# Films with (11-20) faces, calculated mean nearest-neighbour distance, band gap, surface energy and electron affinity

Below are calculated values of the mean nearest-neighbour distance, band gap, surface energy and electron affinity for 9 films with (11-20) faces. The method throughout was PBEsol+D3, run in SIESTA.

| crystal | crystal structure | film | mean nearest-neighbour distance (Å) | band gap (eV) | surface energy (J/m²) | electron affinity (eV) |
|---|---|---|---|---|---|---|
| MgGeN2(11-20) | P3m1 | 11.2 Å | 1.872 | 0.6 | 1.492 | 4.0 |
| CdS(11-20) | wurtzite | 6.2 Å | 2.474 | 2.3 | 0.660 | 3.7 |
| MgZnSe2(11-20) | R3m | 8.2 Å | 2.451 | 2.5 | 0.667 | 3.5 |
| InN(11-20) | wurtzite | 9.0 Å | 2.131 | 0.5 | 1.644 | 4.9 |
| GaInSb2(11-20) | P3m1 | 4.5 Å | 2.668 | 1.3 | 0.527 | 3.7 |
| CdTe(11-20) | wurtzite | 9.2 Å | 2.766 | 1.9 | 0.386 | 3.5 |
| LaAuO2(11-20) | R-3m | 3.9 Å | 2.050 | 3.1 | 1.012 | 1.4 |
| Zn3Te2Se(11-20) | P3m1 | 8.5 Å | 2.520 | 1.9 | 0.494 | 3.5 |
| CdO(11-20) | wurtzite | 7.2 Å | 2.142 | 0.8 | 1.190 | 5.2 |

Electron affinity runs from 1.4 eV for LaAuO2(11-20) up to 5.2 eV for CdO(11-20). Where the electron affinity is larger, the band gap is mostly smaller, though not in every case. It does not hold for CdS(11-20) against CdTe(11-20): electron affinity 3.7 eV against 3.5 eV, but band gap 2.3 eV against 1.9 eV, so the band gap of CdS(11-20) is larger.